What follows is a table of 10 crystals of space group Cm that contain arsenic. The Poisson's ratio, minimum optical phonon frequency and Debye temperature given for each were calculated in MACE with MACE-MPA-0.

| crystal | Poisson's ratio | min. optical phonon at Γ (cm⁻¹) | elastic Debye temperature (K) |
|---|---|---|---|
| Ga3InSbAs3 | 0.29 | 47 | 247 |
| Al4AsP3 | 0.30 | 97 | 478 |
| Ga2In4As3P3 | 0.31 | 49 | 266 |
| GaIn5SbAs5 | 0.31 | 42 | 219 |
| Al5GaAs5P | 0.31 | 76 | 369 |
| Al4Ga2As5P | 0.31 | 73 | 347 |
| Al2InAs3 | 0.31 | 47 | 296 |
| AlGa2In3As6 | 0.31 | 44 | 246 |
| Al5InAs5P | 0.31 | 61 | 342 |
| AlIn6As7 | 0.32 | 44 | 226 |

The highest minimum optical phonon frequency in the table belongs to Al4AsP3 (97 cm⁻¹), the lowest to GaIn5SbAs5 (42 cm⁻¹). A higher minimum optical phonon frequency mostly goes together with a higher Debye temperature in this table, although some crystals depart from this. One departure from the rule is found in Ga2In4As3P3, whose minimum optical phonon frequency of 49 cm⁻¹ is higher than the 47 cm⁻¹ of Al2InAs3, while its Debye temperature of 266 K is lower than the 296 K of Al2InAs3. Among the 7 crystals that contain indium, the mean minimum optical phonon frequency is 48 cm⁻¹. The remaining crystals have a mean of 82 cm⁻¹. A word of caution is in order: the calculations do not establish that each of these crystals can be made, and some of them exist only on paper.